Computed density of states near the Fermi level and maximum atomic spin moment for a set of films that contain manganese

The table lists the density of states near the Fermi level and maximum atomic spin moment of 16 films that contain manganese, calculated with r2SCAN in VASP 6.6.1. Prior to these calculations, all structures were relaxed with PBEsol.

```json
[
  {"crystal": "Mn3Ge(0001)", "crystal structure": "P6_3/mmc", "film": "4.1 Å", "DOS within 0.2 eV of the Fermi level (states/eV per atom)": 0.95, "max. spin moment of an atom (μB)": 2.8},
  {"crystal": "Mn3Ga(10-10)", "crystal structure": "P6_3/mmc", "film": "4.4 Å", "DOS within 0.2 eV of the Fermi level (states/eV per atom)": 0.91, "max. spin moment of an atom (μB)": 3.3},
  {"crystal": "Mn3Sn(0001)", "crystal structure": "P6_3/mmc", "film": "6.4 Å", "DOS within 0.2 eV of the Fermi level (states/eV per atom)": 0.91, "max. spin moment of an atom (μB)": 3.5},
  {"crystal": "MnFeNi(110)", "crystal structure": "Pmmm", "film": "6.0 Å", "DOS within 0.2 eV of the Fermi level (states/eV per atom)": 0.90, "max. spin moment of an atom (μB)": 3.6},
  {"crystal": "MnFe6(100)", "crystal structure": "C2/m", "film": "8.7 Å", "DOS within 0.2 eV of the Fermi level (states/eV per atom)": 0.81, "max. spin moment of an atom (μB)": 2.9},
  {"crystal": "CaMnSn(100)", "crystal structure": "P4/nmm", "film": "4.4 Å", "DOS within 0.2 eV of the Fermi level (states/eV per atom)": 0.70, "max. spin moment of an atom (μB)": 4.1},
  {"crystal": "Mn2RuSi(110)", "crystal structure": "F-43m", "film": "8.1 Å", "DOS within 0.2 eV of the Fermi level (states/eV per atom)": 0.69, "max. spin moment of an atom (μB)": 3.7},
  {"crystal": "MnP(001)", "crystal structure": "Pnma", "film": "5.8 Å", "DOS within 0.2 eV of the Fermi level (states/eV per atom)": 0.67, "max. spin moment of an atom (μB)": 3.0},
  {"crystal": "MnSn2(101)", "crystal structure": "I4/mcm", "film": "8.2 Å", "DOS within 0.2 eV of the Fermi level (states/eV per atom)": 0.58, "max. spin moment of an atom (μB)": 3.5},
  {"crystal": "SrMn2P2(11-20)", "crystal structure": "P-3m1", "film": "7.5 Å", "DOS within 0.2 eV of the Fermi level (states/eV per atom)": 0.58, "max. spin moment of an atom (μB)": 3.3},
  {"crystal": "MnRh2Sn(110)", "crystal structure": "Heusler", "film": "4.4 Å", "DOS within 0.2 eV of the Fermi level (states/eV per atom)": 0.56, "max. spin moment of an atom (μB)": 4.1},
  {"crystal": "MnSi(001)", "crystal structure": "P2_13", "film": "8.9 Å", "DOS within 0.2 eV of the Fermi level (states/eV per atom)": 0.56, "max. spin moment of an atom (μB)": 3.2},
  {"crystal": "MnAl(101)", "crystal structure": "P4/mmm", "film": "10.7 Å", "DOS within 0.2 eV of the Fermi level (states/eV per atom)": 0.55, "max. spin moment of an atom (μB)": 3.3},
  {"crystal": "LiMnAs(100)", "crystal structure": "P4/nmm", "film": "5.7 Å", "DOS within 0.2 eV of the Fermi level (states/eV per atom)": 0.53, "max. spin moment of an atom (μB)": 3.2},
  {"crystal": "MnRh2Ge(110)", "crystal structure": "Heusler", "film": "8.5 Å", "DOS within 0.2 eV of the Fermi level (states/eV per atom)": 0.46, "max. spin moment of an atom (μB)": 4.1},
  {"crystal": "Ba2TiMnSe6(10-10)", "crystal structure": "P-3m1", "film": "12.0 Å", "DOS within 0.2 eV of the Fermi level (states/eV per atom)": 0.24, "max. spin moment of an atom (μB)": 3.1}
]
```

The density of states near the Fermi level and the maximum atomic spin moment appear to be unrelated for the crystals listed here.